This table reports calculated elastic constant C13, Young's modulus, elastic constant C44 and longitudinal speed of sound for 12 crystals of three elements. The calculations used LDA in CP2K 2026.2.

<table>
<tr><th>crystal</th><th>structure</th><th>C13 (GPa)</th><th>Young's modulus (GPa)</th><th>C44 (GPa)</th><th>longitudinal speed of sound (km/s)</th></tr>
<tr><td>GeBi2Se4</td><td>R-3m</td><td>52.5</td><td>50.0</td><td>24.92</td><td>3.2</td></tr>
<tr><td>In2SbP</td><td>R-3m</td><td>53.3</td><td>70.4</td><td>39.10</td><td>3.9</td></tr>
<tr><td>Al3GaH12</td><td>R-3m</td><td>9.9</td><td>74.5</td><td>29.74</td><td>7.2</td></tr>
<tr><td>Ga2InP3</td><td>P3m1</td><td>42.7</td><td>116.4</td><td>40.66</td><td>5.6</td></tr>
<tr><td>B3SbAs2</td><td>I-4m2</td><td>67.5</td><td>269.1</td><td>135.08</td><td>7.0</td></tr>
<tr><td>CuInS2</td><td>P-4m2</td><td>70.3</td><td>75.6</td><td>37.52</td><td>4.9</td></tr>
<tr><td>Ga3SbAs2</td><td>P3m1</td><td>32.5</td><td>96.8</td><td>35.64</td><td>4.6</td></tr>
<tr><td>AlBN2</td><td>P3m1</td><td>107.4</td><td>396.0</td><td>132.96</td><td>11.7</td></tr>
<tr><td>Cd2TeSe</td><td>R3m</td><td>35.1</td><td>41.8</td><td>13.28</td><td>3.5</td></tr>
<tr><td>CsLaTe2</td><td>R-3m</td><td>21.9</td><td>42.9</td><td>21.50</td><td>3.2</td></tr>
<tr><td>ScInN2</td><td>R-3m</td><td>112.1</td><td>294.0</td><td>90.06</td><td>7.4</td></tr>
<tr><td>Si5Ge3Sn2</td><td>R3m</td><td>47.5</td><td>92.8</td><td>34.11</td><td>5.2</td></tr>
</table>

Across the table, Young's modulus and elastic constant C44 tend to increase together: crystals with a higher Young's modulus mostly have a higher elastic constant C44. Si5Ge3Sn2 and In2SbP depart from this tendency. Si5Ge3Sn2 has the higher Young's modulus (92.8 GPa against 70.4 GPa), yet its elastic constant C44 (34.11 GPa) is lower than that of In2SbP (39.10 GPa). With 135.08 GPa, B3SbAs2 shows the highest elastic constant C44 of the crystals listed, whereas Cd2TeSe shows the lowest elastic constant C44, 13.28 GPa.